Volume per atom, formation energy and density of crystals of space group C2/m that contain tellurium

Here we have 7 crystals of space group C2/m that contain tellurium, and the table gives their volume per atom, formation energy and density as we calculate them with rVV10 in the unnamed plane-wave code. The formula alone fixes the mean atomic mass, so that column needs no calculation.

| crystal | mean atomic mass (u) | volume per atom (Å³) | formation energy (eV/atom) | density (g/cm³) |
|---|---|---|---|---|
| Bi4Te3S3 | 131.5 | 32.287 | -0.307 | 6.8 |
| ZrSnTe4 | 120.1 | 32.692 | -0.443 | 6.1 |
| In4Sb2Te8S | 117.0 | 32.246 | -0.226 | 6.0 |
| Sb2As4Te8S | 106.4 | 30.230 | -0.039 | 5.8 |
| Sb4Te3S3 | 96.6 | 30.424 | -0.191 | 5.3 |
| As4Te3S3 | 77.9 | 26.093 | -0.045 | 5.0 |
| TiSn2Te2S4 | 74.3 | 26.529 | -0.540 | 4.7 |

The density runs from 4.7 g/cm³ for TiSn2Te2S4 up to 6.8 g/cm³ for Bi4Te3S3. Ranking by mean atomic mass gives the same list as ranking by density, without a single swap. As4Te3S3 5.0 g/cm³, Sb4Te3S3 5.3 g/cm³, Bi4Te3S3 6.8 g/cm³: we swap one element for the next one down its group, and the density goes up at every step.